For 12 crystals that contain mercury, the volume per atom and density were calculated with PBE using the unnamed plane-wave code, and the results are collected in the table. The mean atomic mass was taken from the chemical formula and was not calculated.

| crystal | structure | mean atomic mass (u) | volume per atom (Å³) | density (g/cm³) |
|---|---|---|---|---|
| Hg3O2 | R-3c | 127 | 21.8 | 9.7 |
| HgTe | wurtzite | 164 | 36.9 | 7.4 |
| Hg2Se3 | Pm-3m | 128 | 29.7 | 7.1 |
| HgF3 | Fm-3m | 64 | 11.9 | 9.0 |
| HgH3 | I4/mmm | 51 | 8.7 | 9.7 |
| CdHg3Se4 | I-42m | 129 | 30.4 | 7.0 |
| Cd2Hg3Se5 | I-4m2 | 122 | 30.3 | 6.7 |
| Hg2O | Pnnm | 139 | 19.3 | 11.9 |
| HgTe | Pm | 164 | 30.3 | 9.0 |
| LiHg2 | cubic Laves | 136 | 24.8 | 9.1 |
| HgH | Cmce | 101 | 18.4 | 9.1 |
| HgS | zinc blende | 116 | 26.9 | 7.2 |

The density and the volume per atom mostly ran in opposite directions: crystals with a higher density generally showed a smaller volume per atom. Against this tendency, Hg3O2 had a higher density than HgF3 (9.7 g/cm³ against 9.0 g/cm³) but a volume per atom that was larger (21.8 Å³ against 11.9 Å³). Since density is mean atomic mass over volume per atom, the heavier atoms of Hg3O2 (127 u, compared with 64 u for HgF3) made it the denser of the two despite its larger volume per atom. A nearly equal density did not mean a similar volume per atom: HgF3 (9.0 g/cm³) and LiHg2 (9.1 g/cm³) gave a volume per atom of 11.9 Å³ and 24.8 Å³, respectively. Averaged over the 3 crystals that contain selenium, the volume per atom was 30.1 Å³. For the other crystals, the mean was 22.1 Å³.